Calculations with PET-MAD-S 1.6 in UPET gave the bulk modulus and Young's modulus shown here for 9 crystals of space group Cmcm. Mean atomic mass: obtained from the formula, not computed.

```
crystal     bulk modulus (GPa)  Young's modulus (GPa)  mean atomic mass (u)
CsPbI3                      15                   18.3                144.16
InPbI3                      18                   14.1                140.54
TlCdI3                      20                   22.4                139.50
TlGeI3                      19                   24.7                131.54
CsYZnTe3                    21                   33.0                111.67
HfTiCu2Ge2                 134                  179.4                 83.12
Ti3Ru                      142                  158.1                 61.17
BaSO4                       48                   43.3                 38.90
NaBCl4                      12                   11.9                 29.27
```

The highest bulk modulus in the table belongs to Ti3Ru (142 GPa), the lowest bulk modulus to NaBCl4 (12 GPa). The table shows a tendency for the Young's modulus to be higher in crystals whose bulk modulus is higher.

The tendency does not hold in every case. Compare InPbI3 and CsPbI3: the former has the higher bulk modulus (18 GPa against 15 GPa), but its Young's modulus is lower (14.1 GPa against 18.3 GPa). The 4 crystals that contain iodine have a mean bulk modulus of 18 GPa, the remaining ones a mean of 71 GPa.